The table below lists the surface energy and mean nearest-neighbour distance of 9 films that contain nitrogen, which I calculated with PET-OMAD-S in UPET 0.3.1.

| crystal | crystal structure | film | surface energy (J/m²) | mean nearest-neighbour distance (Å) |
|---|---|---|---|---|
| KSeCN(010) | Pbcm | 16.7 Å | 0.168 | 1.7591 |
| ScGaN2(11-20) | P3m1 | 10.2 Å | 1.385 | 1.9445 |
| TaNbN2(100) | Imm2 | 7.3 Å | 2.974 | 2.1199 |
| Ga2AsN(11-20) | R3m | 7.2 Å | 0.281 | 2.0456 |
| TaN(10-10) | P-62m | 16.6 Å | 2.489 | 2.0724 |
| CaMgC2N4(010) | C2/m | 6.9 Å | 0.609 | 1.4799 |
| Sc3AlN4(010) | C2/m | 7.7 Å | 2.828 | 2.0388 |
| WMoN2(100) | Pnnm | 9.9 Å | 1.932 | 2.1132 |
| TiN(001) | rock salt | 10.6 Å | 1.376 | 2.0626 |

- The mean nearest-neighbour distance ranged from 1.4799 Å for CaMgC2N4(010) up to 2.1199 Å for TaNbN2(100).
- There was a general tendency for a higher surface energy to go with a larger mean nearest-neighbour distance.
- This did not hold for ScGaN2(11-20) compared with Ga2AsN(11-20). With a higher surface energy of 1.385 J/m² against 0.281 J/m², ScGaN2(11-20) still had a smaller mean nearest-neighbour distance, 1.9445 Å against 2.0456 Å.
- The comparison of Sc3AlN4(010) with WMoN2(100) was one more case that did not follow the trend. The surface energy was higher for Sc3AlN4(010), at 2.828 J/m² compared with 1.932 J/m² for WMoN2(100), yet the mean nearest-neighbour distance of Sc3AlN4(010) was smaller, at 2.0388 Å compared with 2.1132 Å.